**Band gap on the k-point mesh, volume per atom and maximum atomic spin moment for a set of crystals that contain vanadium**

Using VASP 6.6.1 with PBE+U, the band gap on the k-point mesh, volume per atom and maximum atomic spin moment were calculated for 21 crystals that contain vanadium, and the table below gives the values. Zero stands for any gap under 0.1 eV. Unlike the other columns, the mean atomic mass is not calculated but follows directly from the formula.

| crystal | structure | mean atomic mass (u) | gap on the k-point mesh (eV) | volume per atom (Å³) | max. spin moment of an atom (μB) |
|---|---|---|---|---|---|
| V4Cr3AgO12 | P1 | 33.0 | 0.62 | 10.4 | 3.04 |
| VMn2O5 | C2/c | 30.1 | 0.23 | 11.0 | 3.97 |
| LiV2AgF8 | Cmcm | 30.7 | 1.75 | 11.4 | 1.92 |
| V2GeO4 | I2_12_12_1 | 34.1 | 0.36 | 11.4 | 2.67 |
| Mg2V2CuO8 | P2_1/c | 26.3 | 0.76 | 11.6 | 0.57 |
| Na3VP2O8 | C2/c | 22.1 | 2.04 | 11.8 | 1.89 |
| La2VCoO6 | P2_1/c | 48.4 | 1.63 | 12.5 | 2.69 |
| RbTiV2O7 | P2/c | 31.6 | 0.00 | 13.6 | 0.59 |
| V3AlCu3O8 | C2/m | 33.2 | 0.00 | 13.8 | 2.02 |
| VInCu2F7 | Imma | 38.7 | 0.00 | 14.3 | 2.67 |
| V3Pb2O9 | Cc | 50.8 | 1.76 | 14.4 | 1.03 |
| RbVB2O6 | Pmn2_1 | 25.4 | 2.54 | 14.4 | 0.00 |
| SrVGeO4 | Pnma | 39.3 | 1.17 | 14.9 | 2.70 |
| RbVWO6 | Ima2 | 46.2 | 2.13 | 14.9 | 0.00 |
| GdV6Si2Ge4 | P6/mmm | 62.3 | 0.00 | 15.4 | 6.90 |
| BaSr2VO5 | I4/mcm | 49.3 | 1.36 | 16.2 | 0.95 |
| SrV2F10 | C2 | 29.2 | 2.14 | 17.7 | 0.98 |
| Rb2VAuF8 | Immm | 47.6 | 1.26 | 18.4 | 1.87 |
| CsVZnO4 | Pna2_1 | 44.7 | 3.65 | 19.4 | 0.00 |
| Cs3YV2O8 | P-3m1 | 51.3 | 3.38 | 20.0 | 0.00 |
| Cs6VSiF14 | Cmmm | 51.9 | 2.07 | 21.0 | 0.98 |

Averaged over the 3 crystals that contain caesium, the band gap on the k-point mesh is 3.03 eV. For the remaining crystals the mean is 1.10 eV. On the whole, a larger band gap on the k-point mesh goes with a smaller maximum atomic spin moment in this table. Compared with RbTiV2O7, La2VCoO6 has the larger band gap on the k-point mesh (1.63 eV against 0.00 eV). Even so, its maximum atomic spin moment is larger: 2.69 μB against 0.59 μB. Further, the maximum atomic spin moment of Na3VP2O8 (1.89 μB) is larger than that of Mg2V2CuO8 (0.57 μB), even though Na3VP2O8 has the larger band gap on the k-point mesh of the two, with 2.04 eV against 0.76 eV.